The table below gives the maximum atomic spin moment and work function of 9 films with (111) faces, calculated with PBE in CP2K. The geometries were taken from an earlier relaxation with PBEsol.

```
crystal,crystal structure,film,max. spin moment of an atom (μB),work function (eV)
GaNi3(111),Cu3Au type,8.1 Å,0.30,4.862
Co(111),fcc,4.0 Å,1.72,4.569
Fe3Ge(111),Cu3Au type,6.2 Å,2.44,4.632
La2MnAl3Ga3(111),–,"10 Å, Al at the surface",2.79,3.957
Fe3Pt(111),–,"8 Å, Pt at the surface",2.95,4.783
La2MnGa6(111),–,"10 Å, Ga at the surface",2.95,3.849
FeAg(111),–,"9 Å, Fe at the surface",3.09,3.830
La2MnGa3Ge3(111),–,"10 Å, Ge at the surface",3.36,3.827
La2MnGa3Cd3(111),–,"10 Å, Cd at the surface",3.55,3.806
```

There is a general tendency for a larger maximum atomic spin moment to be accompanied by a smaller work function. The tendency does not hold for Fe3Pt(111) and Co(111). Here the crystal with the larger maximum atomic spin moment, Fe3Pt(111) (2.95 μB against 1.72 μB), has the larger work function (4.783 eV against 4.569 eV).